Log entry, crystals of two elements: Fermi velocity and density of states near the Fermi level

This table holds the Fermi velocity and density of states near the Fermi level for 19 crystals of two elements. None of it is measured: the numbers were computed with BLYP, using Quantum ESPRESSO. Keep in mind that the geometries were taken from a PBEsol relaxation done beforehand. No calculation is needed for the mean atomic mass: it follows from the chemical formula.

\begin{tabular}{lrrr}
\hline
crystal & mean Fermi velocity (×10⁵ m/s) & mean atomic mass (u) & DOS within 0.2 eV of the Fermi level (states/eV per atom) \\
\hline
InAg (P-3m1) & 10.0 & 111.3 & 0.34 \\
NbW3 (P4/mmm) & 8.1 & 161.1 & 0.40 \\
TaW2 (Fmmm) & 8.1 & 182.9 & 0.44 \\
CuSe (P4\_2/mmc) & 7.5 & 71.3 & 0.34 \\
NbMo3 (P4/mmm) & 7.0 & 95.2 & 0.54 \\
WMo3 (P2/m) & 6.9 & 117.9 & 0.63 \\
MoN (WC type) & 6.2 & 55.0 & 0.55 \\
Pb3C (P-4m2) & 6.2 & 158.4 & 0.51 \\
CuRu3 (P-6m2) & 5.2 & 91.7 & 0.73 \\
CuPt3 (P-6m2) & 4.6 & 162.2 & 1.04 \\
CoRu (R-3m) & 4.2 & 80.0 & 1.33 \\
NiRu (P4/mmm) & 3.9 & 79.9 & 1.33 \\
Fe2Pd (I4/mmm) & 3.5 & 72.7 & 0.80 \\
FeCo (CsCl type) & 3.5 & 57.4 & 0.74 \\
CoRu (CsCl type) & 3.1 & 80.0 & 1.76 \\
PdPt3 (Pmmm) & 3.1 & 172.9 & 1.78 \\
Co3Cu (P-6m2) & 2.9 & 60.1 & 0.96 \\
CrB2 (P6/mmm) & 2.5 & 24.5 & 0.89 \\
Ni3Pd (Pmmm) & 2.2 & 70.6 & 1.61 \\
\hline
\end{tabular}

There is a rough trend in the table: a higher density of states near the Fermi level mostly comes with a lower Fermi velocity. For CuPt3 and FeCo the rule breaks down. The density of states near the Fermi level is 1.04 states/eV per atom for CuPt3 and 0.74 states/eV per atom for FeCo, while the Fermi velocity is 4.6 ×10⁵ m/s for CuPt3 and 3.5 ×10⁵ m/s for FeCo, so the Fermi velocity of CuPt3 is higher. For the 3 entries that contain tungsten, the mean Fermi velocity comes to 7.7 ×10⁵ m/s. For all other entries it is 4.7 ×10⁵ m/s.